Density and volume per atom of elemental crystals

The density and volume per atom of 9 elemental crystals were computed with HSE06 in VASP. The table collects the results.

| crystal | density (g/cm³) | volume per atom (Å³) |
|---|---|---|
| Al (hcp) | 2.7 | 16.7 |
| Rb (bcc) | 1.5 | 94.4 |
| Zn (bcc) | 7.0 | 15.4 |
| Nb (Pm-3m) | 7.4 | 20.9 |
| B (Pm-3m) | 2.7 | 6.6 |
| C (diamond) | 3.6 | 5.6 |
| As (Cmce) | 5.5 | 22.4 |
| Si (diamond) | 2.3 | 20.1 |
| Sb (Pm-3m) | 7.2 | 27.9 |

No clear relation between the density and the volume per atom is apparent in these data. The density follows from the mean atomic mass and the volume per atom. Dividing the mass in u by the volume in Å³ and multiplying by 1.6605 gives the density in g/cm³. The density ranges from 1.5 g/cm³ for Rb to 7.4 g/cm³ for Nb.